The table lists the outward shift of the neighbours and defect formation energy of 9 point defects in crystals that contain phosphorus, calculated with PBEsol in VASP.

| crystal | crystal structure | defect | mean outward shift of neighbours (Å) | defect formation energy (eV) |
|---|---|---|---|---|
| Cu6AsP | P4/mmm | As-on-Cu antisite (next to 4 As and 8 Cu), cell of 32 atoms | 0.059 | 1.323 |
| GaB4P5 | Cm | Ga-on-P antisite (site 1 of 5), cell of 30 atoms | 0.137 | 2.354 |
| Ga3AsP2 | P-4m2 | As vacancy, cell of 23 atoms | -0.207 | 2.916 |
| TaNb3P4 | Cm | Nb vacancy (site 1 of 3), cell of 23 atoms | -0.043 | 4.869 |
| MgCuPI | Pmm2 | Cu-on-P antisite, cell of 32 atoms | -0.006 | 1.147 |
| Al6SbAsP4 | Cm | P-on-Al antisite (site 2 of 6), cell of 36 atoms | 0.032 | 2.694 |
| ZnGeP2 | P-4m2 | Zn-on-Ge antisite, cell of 32 atoms | -0.011 | 0.721 |
| Al3In2P5 | R3m | Al-on-In antisite (site 1 of 2), cell of 30 atoms | -0.135 | -0.881 |
| Ni2AsP | P-6m2 | P vacancy, cell of 35 atoms | 0.274 | 0.803 |

Among these crystals, the defect formation energy is highest for the Nb vacancy in TaNb3P4, at 4.869 eV, and lowest for the Al-on-In antisite in Al3In2P5, at -0.881 eV. The defect formation energy does not follow the outward shift of the neighbours in any clear way here. All defects are treated as neutral. Their energies are given for atoms exchanged with the pure elements.